Using GPAW with PBE, we computed the minimum direct gaps for a set of 21 crystals that contain indium, listed in the table that follows. The geometries used here come from an earlier relaxation with PBEsol. The mean atomic mass in the table is not a calculated result but follows directly from each formula.

| crystal | minimum direct gap (eV) | mean atomic mass (u) |
|---|---|---|
| Al2InN3 (I-4m2) | 1.770 | 35 |
| Al2Ga3InP6 (P-4m2) | 1.469 | 47 |
| GaInS3 (R32) | 0.678 | 56 |
| In2CdSe4 (I-42m) | 0.815 | 94 |
| YAlIn2N4 (Pm) | 1.023 | 50 |
| Al6GaInN8 (C2/m) | 3.152 | 29 |
| SrIn2P2 (P6_3/mmc) | 0.392 | 76 |
| LaIn2PO6 (P-3m1) | 1.921 | 50 |
| AlIn3As4 (Cm) | 0.216 | 84 |
| ScAl2InO6 (P-3m1) | 3.204 | 31 |
| Sc3InN4 (Pmmn) | 1.502 | 38 |
| Ga3InO6 (R-3) | 2.232 | 42 |
| KInP2S7 (C2) | 2.151 | 40 |
| AlIn2Sb3 (Imm2) | 0.270 | 104 |
| InAsOF5 (C2/m) | 1.573 | 38 |
| AlInAsP (P3m1) | 1.256 | 62 |
| Mg3In2GeO8 (Cm) | 2.053 | 36 |
| Al2GaInSe6 (R3) | 0.403 | 71 |
| GaInCu2O4 (P-3m1) | 1.052 | 47 |
| YScAl2In2N6 (P3m1) | 1.976 | 42 |
| InCuC2O6 (R-3) | 0.241 | 30 |

The minimum direct gap spans from 0.216 eV for AlIn3As4 up to 3.204 eV for ScAl2InO6. Crystals with a higher mean atomic mass mostly have a smaller minimum direct gap, though the trend is not strict.

Compare LaIn2PO6 with InCuC2O6: the mean atomic mass is higher for LaIn2PO6 (50 u against 30 u), while the minimum direct gap is larger (1.921 eV against 0.241 eV). Of all the crystals, 3 contain scandium. Their mean minimum direct gap is 2.227 eV, against 1.259 eV for the remaining ones.